Crystals of space group P4/mmm: minimum direct gaps from calculations

What you see in the table are the minimum direct gaps of 11 crystals of space group P4/mmm, calculated with PW91 using PySCF. We took the structures as relaxed with PBEsol and did not relax them again. Unlike the other columns, the mean atomic mass is fixed by the formula alone.

```
crystal     mean atomic mass (u)  minimum direct gap (eV)
Tl2SnPbI6                 149.61                     0.48
Cs2SnPbI6                 135.31                     0.61
ZrHfPb2O6                  78.01                     2.37
HfTi2Pb3O9                 69.32                     1.62
BaSn2PbO6                  67.79                     1.64
TiSnPb2O6                  67.70                     2.26
ZrTi2Pb3O9                 63.50                     1.63
Ba2ZrSnO6                  58.06                     2.49
Sr2HfSnO6                  56.84                     3.09
Sr2ZrHfO6                  54.09                     3.80
Ba2TiSnO6                  53.72                     2.08
```

The minimum direct gap spans from 0.48 eV for Tl2SnPbI6 up to 3.80 eV for Sr2ZrHfO6. Roughly speaking, the crystals with the larger minimum direct gap are the ones with the lower mean atomic mass, though there are exceptions. Not every pair fits. For ZrHfPb2O6 the minimum direct gap is 2.37 eV and for ZrTi2Pb3O9 it is 1.63 eV, so ZrHfPb2O6 is ahead there. Its mean atomic mass, however, is higher: 78.01 u for ZrHfPb2O6, 63.50 u for ZrTi2Pb3O9. Look also at Ba2ZrSnO6 and Ba2TiSnO6. Here Ba2ZrSnO6 has the larger minimum direct gap, 2.49 eV against 2.08 eV, while its mean atomic mass, at 58.06 u, is higher than that of Ba2TiSnO6, which is 53.72 u. A quick split helps here: the 7 crystals that contain lead come to 1.52 eV in mean minimum direct gap, the others to 2.87 eV.